For 13 point defects in crystals that contain copper, the distance to the site's neighbours, substitution energy and change in volume per atom were computed with SevenNet-0 in SevenNet 0.13.0, and the results appear in the table.

\begin{tabular}{lrrrrr}
\hline
crystal & crystal structure & defect & mean distance to neighbours (Å) & substitution energy (eV) & change in volume (\%) \\
\hline
Zr5CuPb3 & P6\_3/mcm & Ni-doped, cell of 36 atoms & 2.7150 & -0.394 & -0.070 \\
Al2CuAgO4 & P-6m2 & N-doped, cell of 32 atoms & 1.8981 & 4.366 & 0.352 \\
MgCu2GeTe4 & I-42m & Pd-doped, cell of 32 atoms & 2.6466 & -0.340 & 0.413 \\
LaCu2Si2 & I4/mmm & As-doped, cell of 25 atoms & 2.5336 & -0.362 & 0.713 \\
Be3CuO4 & Amm2 & N-doped, cell of 32 atoms & 1.7242 & 4.843 & 0.383 \\
MgCu2 & R-3m & In-doped, −1.5\% biaxial strain in the (111) plane, cell of 24 atoms & 2.9351 & 0.235 & 0.342 \\
Ba2YCu3O8 & P4/mmm & Cs-doped, cell of 28 atoms & 2.8903 & 5.191 & 1.733 \\
Al2CuAu & P2\_1/m & Pd-doped, cell of 32 atoms & 2.7612 & -0.857 & -0.868 \\
CuBC4N4 & P-43m & In-doped, cell of 40 atoms & 2.1195 & -1.144 & 2.868 \\
Al12CuRu & Amm2 & Zn-doped, cell of 56 atoms & 2.8567 & 0.151 & 0.837 \\
Sr3Sc2Cu2S2O5 & I4/mmm & As-doped, cell of 28 atoms & 2.4288 & 1.110 & 1.224 \\
InCu3O2 & R-3m & Cl-doped, cell of 24 atoms & 2.4889 & 1.517 & 6.558 \\
CuS & P4\_2/mmc & Ag-doped, cell of 32 atoms & 2.4939 & 0.316 & 1.620 \\
\hline
\end{tabular}

Among these crystals, In-doped MgCu2 had the largest distance to the site's neighbours, at 2.9351 Å, and N-doped Be3CuO4 the smallest, at 1.7242 Å. No clear link between the distance to the site's neighbours and the change in volume per atom emerged from these values.

Among the 5 crystals that contain oxygen, the distance to the site's neighbours averaged 2.2861 Å, against 2.6327 Å among the rest. As-doped LaCu2Si2 and Cl-doped InCu3O2 had nearly the same distance to the site's neighbours, 2.5336 Å and 2.4889 Å, but clearly different changes in volume per atom: 0.713 % and 6.558 %. Each defect carried no charge, and its energy was counted relative to the pure elements with which atoms were exchanged.